## Band gap and mean nearest-neighbour distance for a set of crystals of space group I4/mmm that contain sulfur

Using the unnamed code with r2SCAN, we calculated the band gap and mean nearest-neighbour distance of 16 crystals of space group I4/mmm that contain sulfur. The results are tabulated here.

| crystal | band gap (eV) | mean nearest-neighbour distance (Å) |
|---|---|---|
| Th2SN2 | 2.347 | 2.5356 |
| Mg3Zn2S5 | 1.085 | 2.5580 |
| ThGeS | 0.000 | 2.8876 |
| Ba2HfS4 | 1.178 | 2.6754 |
| CaCu2S2 | 1.347 | 2.5172 |
| In3Te2S | 0.000 | 2.8655 |
| TlNi2S2 | 0.000 | 2.4517 |
| Ba2HfSe2S2 | 1.025 | 2.7594 |
| Bi2SO2 | 1.212 | 2.4874 |
| Sn2Pb2Se3S | 0.000 | 2.9972 |
| Ba3Zr2S7 | 0.816 | 2.7006 |
| Ba2Ti2S5O | 0.000 | 2.4539 |
| CsS2 | 0.000 | 2.4606 |
| Cu2Pt2Te3S | 0.000 | 2.6165 |
| La2NiS4 | 0.487 | 2.5206 |
| Zn2Sn3S5 | 0.000 | 2.4945 |

Across the set, mean nearest-neighbour distance spans 2.4517 Å (TlNi2S2) to 2.9972 Å (Sn2Pb2Se3S). Across these crystals, mean nearest-neighbour distance does not follow band gap in any evident way.